We used VASP 6.6.1 with OFR2 to calculate the density and minimum direct gap of 8 crystals that contain sodium, and the table summarizes what came out.

```
crystal,density (g/cm³),minimum direct gap (eV)
CsNa2Bi (Heusler),4.82,0.44
CsNa2As (Heusler),3.81,1.03
Na2O (rutile),2.14,1.11
NaMg4As2P (P4/mmm),2.74,1.20
CsNa2Sb (Heusler),3.97,1.25
CsNa2P (Heusler),3.31,1.31
NaNbO3 (P4mm),4.40,2.64
Na2AlGaS4 (I-4),2.54,3.33
```

- The density is highest for CsNa2Bi (4.82 g/cm³) and lowest for Na2O (2.14 g/cm³).
- We see no clear connection between the density and the minimum direct gap among these crystals.
- For the 4 crystals that contain caesium, the mean density comes to 3.98 g/cm³, and for the rest it comes to 2.96 g/cm³.
- Each step down the group increases the density, as the series CsNa2P 3.31 g/cm³, CsNa2As 3.81 g/cm³, CsNa2Sb 3.97 g/cm³, CsNa2Bi 4.82 g/cm³ shows.